Computed change in volume per atom, distance to the site's neighbours and maximum gap near the Fermi level in point defects in crystals that contain sulfur

Using the unnamed code with PBE, I calculated the change in volume per atom, distance to the site's neighbours and maximum gap near the Fermi level of 10 point defects in crystals that contain sulfur, as listed below.

| crystal | crystal structure | defect | change in volume (%) | mean distance to neighbours (Å) | max. gap near the Fermi level (eV) |
|---|---|---|---|---|---|
| K2MnS2 | Ibam | 25% As | 2.751 | 2.4713 | 0.349 |
| GaCd2CuS4 | I-42m | Mg-doped, cell of 40 atoms | 2.240 | 2.4879 | 0.432 |
| MgS | rock salt | 6.25% As | 1.336 | 2.6732 | 2.128 |
| Sc4Se2SO3 | C2 | As-doped, cell of 40 atoms | 0.046 | 2.6875 | 0.398 |
| La4MgS6O | P6_3mc | Cu-doped, cell of 48 atoms | −0.296 | 2.7340 | 2.544 |
| Ga3InS6 | R3 | Ge-doped, cell of 40 atoms | −0.434 | 2.5584 | 0.300 |
| Ag3SbS3 | R3c | As-doped, cell of 42 atoms | −0.664 | 2.3137 | 0.985 |
| Pb4SeS3 | Cmmm | 12.5% Al, +1.5% biaxial strain in the (001) plane | −0.907 | 2.8070 | 0.646 |
| BaS | rock salt | 6.25% N | −1.667 | 3.0680 | 1.406 |
| In8TeSeS6 | Cm | 6.25% Sn | −3.139 | 2.8276 | 0.542 |

Crystals with a larger change in volume per atom mostly had a smaller distance to the site's neighbours. One exception was MgS with 6.25% As: its change in volume per atom was larger than that of As-doped Ag3SbS3 (1.336 % against −0.664 %), yet its distance to the site's neighbours was larger (2.6732 Å against 2.3137 Å). The comparison of As-doped Sc4Se2SO3 with Ge-doped Ga3InS6 was one more case that did not follow the trend. The change in volume per atom was larger for As-doped Sc4Se2SO3, at 0.046 % compared with −0.434 % for Ge-doped Ga3InS6, yet the distance to the site's neighbours of As-doped Sc4Se2SO3 was larger, at 2.6875 Å compared with 2.5584 Å. Averaged over the 3 crystals that contain selenium, the change in volume per atom was −1.333 %. For the others the mean was 0.467 %. The change in volume per atom ranged from −3.139 % for In8TeSeS6 with 6.25% Sn up to 2.751 % for K2MnS2 with 25% As.